### Computed Young's modulus and elastic constant C44 of crystals of space group P4/mmm that contain oxygen

In UPET, we ran PET-OMat-S calculations on 18 crystals of space group P4/mmm that contain oxygen. The table holds the resulting Young's modulus and elastic constant C44.

```json
[
  {"crystal": "Ca2MgNiO6", "Young's modulus (GPa)": 55.24, "C44 (GPa)": 3},
  {"crystal": "CsYV2O6", "Young's modulus (GPa)": 203.18, "C44 (GPa)": 68},
  {"crystal": "SrYFe2O5", "Young's modulus (GPa)": 145.28, "C44 (GPa)": 45},
  {"crystal": "Re2MoO9", "Young's modulus (GPa)": 314.52, "C44 (GPa)": 74},
  {"crystal": "RbYCr2O6", "Young's modulus (GPa)": 156.94, "C44 (GPa)": 87},
  {"crystal": "CrWO6", "Young's modulus (GPa)": 239.84, "C44 (GPa)": 57},
  {"crystal": "KYCr2O6", "Young's modulus (GPa)": 161.57, "C44 (GPa)": 89},
  {"crystal": "Sr2TiMnO6", "Young's modulus (GPa)": 249.25, "C44 (GPa)": 105},
  {"crystal": "CaCuO2", "Young's modulus (GPa)": 162.98, "C44 (GPa)": 35},
  {"crystal": "KScFe2O4", "Young's modulus (GPa)": 82.80, "C44 (GPa)": 5},
  {"crystal": "Sr2NiOsO6", "Young's modulus (GPa)": 159.79, "C44 (GPa)": 65},
  {"crystal": "Ba2ZrHfO6", "Young's modulus (GPa)": 238.24, "C44 (GPa)": 89},
  {"crystal": "CaYFe2O5", "Young's modulus (GPa)": 124.29, "C44 (GPa)": 34},
  {"crystal": "CrW2O9", "Young's modulus (GPa)": 259.63, "C44 (GPa)": 59},
  {"crystal": "La2TiGaO6", "Young's modulus (GPa)": 193.09, "C44 (GPa)": 57},
  {"crystal": "SrCaCo2O4", "Young's modulus (GPa)": 137.05, "C44 (GPa)": 34},
  {"crystal": "PrVSO2", "Young's modulus (GPa)": 143.77, "C44 (GPa)": 24},
  {"crystal": "CsYCr2O6", "Young's modulus (GPa)": 149.03, "C44 (GPa)": 73}
]
```

The Young's modulus and the elastic constant C44 tend to move together in this table, although not every pair of crystals follows the pattern. One exception is CrWO6, whose Young's modulus of 239.84 GPa is higher than the 156.94 GPa of RbYCr2O6, whilst its elastic constant C44, 57 GPa, is lower than 87 GPa. A further exception appears when CrW2O9 is compared with KYCr2O6. The Young's modulus of CrW2O9 is higher, at 259.63 GPa versus 161.57 GPa, while the elastic constant C44 of CrW2O9 is lower, at 59 GPa versus 89 GPa. Among the crystals in the table, 4 contain calcium. Their mean elastic constant C44 is 26 GPa, compared with 64 GPa for all others.

The calculations say nothing about whether each of these crystals can be made. Some of them have so far existed only on paper.